### Electron affinity, band gap, surface energy and mean nearest-neighbour distance in films that contain sulfur, calculated values

The table lists 15 films that contain sulfur. For each crystal it gives the electron affinity, band gap, surface energy and mean nearest-neighbour distance. All values were calculated with PBEsol in VASP 6.6.1.

| crystal | crystal structure | film | electron affinity (eV) | band gap (eV) | surface energy (J/m²) | mean nearest-neighbour distance (Å) |
|---|---|---|---|---|---|---|
| OsS2(001) | Pa-3 | 5.6 Å | 4.35 | 0.599 | 1.601 | 2.263 |
| Ca2ZrSnS6(010) | P2_1/c | 3.5 Å | 4.43 | 0.967 | 0.752 | 2.471 |
| Cu4SO(110) | P-43m | 6.4 Å | 4.66 | 0.611 | 0.656 | 1.925 |
| Sc2S3(010) | C2/m | 16.4 Å | 4.41 | 1.000 | 0.586 | 2.503 |
| MgZn2S3(11-20) | P3m1 | 7.7 Å | 3.45 | 2.690 | 0.530 | 2.291 |
| MgS(001) | rock salt | 15.5 Å | 2.72 | 2.763 | 0.497 | 2.556 |
| AlAgS2(110) | I-42d | 4.0 Å | 3.64 | 2.684 | 0.447 | 2.264 |
| Cd5Se2S3(010) | Cm | 6.3 Å | 4.14 | 1.625 | 0.413 | 2.503 |
| ZnCdSeS(010) | Pmc2_1 | 21.1 Å | 4.41 | 1.224 | 0.389 | 2.408 |
| Zn4SeS3(010) | Cm | 3.8 Å | 3.16 | 3.051 | 0.368 | 2.255 |
| ZnAsS(010) | Pnma | 3.7 Å | 3.94 | 1.093 | 0.324 | 2.286 |
| Na4SeS(101) | P4/mmm | 7.7 Å | 1.81 | 2.215 | 0.254 | 2.817 |
| Cs2RbKS6(010) | Cm | 11.4 Å | 3.03 | 1.453 | 0.237 | 2.542 |
| InAgS2(11-20) | P3m1 | 4.1 Å | 3.92 | 1.964 | 0.230 | 2.397 |
| AgAuS(100) | Cmcm | 4.5 Å | 3.14 | 2.062 | 0.212 | 2.325 |

The band gap mostly falls as the electron affinity grows. A few crystals may break this pattern. Compare AlAgS2(110) with Cs2RbKS6(010). The electron affinity is larger for AlAgS2(110), at 3.64 eV against 3.03 eV. The band gap of AlAgS2(110), 2.684 eV, is nevertheless larger than that of Cs2RbKS6(010), 1.453 eV. Cu4SO(110) has the largest electron affinity in the table, at 4.66 eV. Na4SeS(101) has the smallest, at 1.81 eV.